Crystals that contain gallium: effective electron mass and effective hole mass from calculation

For 11 crystals that contain gallium, the effective electron mass and effective hole mass were calculated with LDA in Quantum ESPRESSO, and the table gathers the results. Mean atomic masses are fixed by the formula alone and are not outputs of the calculations.

| crystal | mean atomic mass (u) | electron mass (mₑ) | hole mass (mₑ) |
|---|---|---|---|
| AlGaSbAs (R3m) | 73.35 | 0.08 | 0.11 |
| Al2Ga2InAs5 (Imm2) | 68.28 | 0.05 | 0.12 |
| Ga2AsP (Pm) | 61.34 | 0.07 | 0.14 |
| Ga5AsP4 (R3m) | 54.74 | 0.31 | 0.19 |
| AlGa4P5 (R3m) | 46.07 | 0.39 | 0.23 |
| GaB2PN2 (P3m1) | 25.06 | 0.41 | 0.38 |
| GaIn2N3 (P-3m1) | 56.90 | 0.23 | 0.58 |
| Sc3GaIn2N6 (C2/m) | 43.19 | 0.23 | 0.59 |
| Sc2GaN3 (P-3m1) | 33.61 | 0.37 | 0.64 |
| ScGaO3 (P6_3/mmc) | 32.54 | 0.40 | 1.06 |
| ScAlGa2In2N6 (P1) | 43.76 | 0.25 | 2.07 |

Sorting the table by mean atomic mass reveals a broad trend: crystals with a higher mean atomic mass mostly have a smaller effective hole mass. One pair that goes against it is ScAlGa2In2N6 and GaB2PN2. Although ScAlGa2In2N6 has the higher mean atomic mass, 43.76 u compared with 25.06 u, its effective hole mass of 2.07 mₑ is larger than the 0.38 mₑ of GaB2PN2. Splitting the table helps: the 4 entries that contain scandium average 1.09 mₑ in effective hole mass, the remaining ones 0.25 mₑ.